A table of volume per atom, formation energy and density of states near the Fermi level for crystals that contain phosphorus

Here are the volume per atom, formation energy and density of states near the Fermi level I calculated for 8 crystals that contain phosphorus, using PBEsol as implemented in VASP.

```
crystal	volume per atom (Å³)	formation energy (eV/atom)	DOS within 0.2 eV of the Fermi level (states/eV per atom)
GaSbAsP (R3m)	26.6	0.09	0.2
GaInBiP (Pmm2)	28.2	-0.02	0.1
In4AsP3 (R-3m)	20.9	-0.03	0.5
Al2AsP (Imm2)	17.1	-0.10	0.4
AlIn2P3 (P-3m1)	18.8	-0.12	0.5
Sb2PBrO (P4/nmm)	21.7	-0.62	0.2
Ca2Cu2AsP (P-6m2)	18.7	-0.85	0.2
Zr2Hf2PC3 (R-3m)	13.7	-1.07	0.2
```

The volume per atom ranges from 13.7 Å³ for Zr2Hf2PC3 up to 28.2 Å³ for GaInBiP. The formation energy follows the volume per atom fairly well, in the sense that crystals whose volume per atom is larger mostly have a higher formation energy too. An example that does not follow the pattern is Sb2PBrO, whose volume per atom of 21.7 Å³ exceeds the 17.1 Å³ of Al2AsP, while the formation energy of Sb2PBrO (-0.62 eV/atom) is lower than that of Al2AsP (-0.10 eV/atom). AlIn2P3 and Ca2Cu2AsP have nearly the same volume per atom, 18.8 Å³ and 18.7 Å³, yet their formation energies differ clearly, at -0.12 eV/atom and -0.85 eV/atom.